Calculated shear modulus and elastic constant C13 of crystals of three elements

For 9 crystals of three elements, we calculated shear modulus and elastic constant C13 with SevenNet-l3i5 in SevenNet. The results are in the table.

| crystal | structure | shear modulus (GPa) | C13 (GPa) |
|---|---|---|---|
| Ti3TaCo8 | R3m | 66.6 | 136.6 |
| YScN2 | P4/mmm | 116.6 | 101.3 |
| ZrAlN2 | P-3m1 | 65.7 | 84.0 |
| Zr7NbC4 | R3m | 44.7 | 78.8 |
| Ba2SrO3 | P-3m1 | 39.5 | 47.0 |
| Ti2S2O | P-6m2 | 41.9 | 42.1 |
| Zn6TeS5 | P3m1 | 21.7 | 41.4 |
| BaMg4Si3 | P4/mmm | 22.6 | 37.3 |
| KBrO4 | I4_1/a | 8.1 | 10.4 |

A higher shear modulus tends to go with a higher elastic constant C13. YScN2 is an exception. Its shear modulus is higher than that of Ti3TaCo8 (116.6 GPa against 66.6 GPa), but its elastic constant C13 is lower (101.3 GPa against 136.6 GPa). The shear modulus of Ti3TaCo8 is 66.6 GPa, close to the 65.7 GPa of ZrAlN2. Yet the elastic constant C13 is 136.6 GPa for Ti3TaCo8 and 84.0 GPa for ZrAlN2.